### Calculated lattice parameter a, band gap and density for crystals of space group R-3m that contain yttrium

GPAW 26.7.0 calculations at the r2SCAN level gave the lattice parameter a, band gap and density of the 8 crystals of space group R-3m that contain yttrium listed here. The mean atomic mass is not a calculated result but follows from the formula.

| crystal | a (Å) | band gap (eV) | density (g/cm³) | mean atomic mass (u) |
|---|---|---|---|---|
| YZn | 3.714 | 0.000 | 5.1 | 77.1 |
| YSeF | 4.676 | 3.012 | 4.8 | 62.3 |
| NaYS2 | 3.973 | 2.717 | 3.2 | 44.0 |
| YSF | 4.476 | 3.438 | 4.0 | 46.7 |
| Y | 3.646 | 0.000 | 4.5 | 88.9 |
| YTlSe2 | 4.164 | 1.541 | 6.5 | 112.8 |
| YOF | 3.784 | 5.515 | 5.3 | 41.3 |
| YTlS2 | 4.014 | 1.750 | 5.7 | 89.4 |

Series with one element replaced down its group: YOF 5.515 eV, YSF 3.438 eV, YSeF 3.012 eV. Each step lowers the band gap. Mean atomic mass and band gap mostly move in opposite directions here. One exception: YTlS2 has a higher mean atomic mass than YZn (89.4 u against 77.1 u), while its band gap is larger (1.750 eV against 0.000 eV). The band gap averages 3.988 eV over the 3 crystals that contain fluorine and 1.202 eV over all others.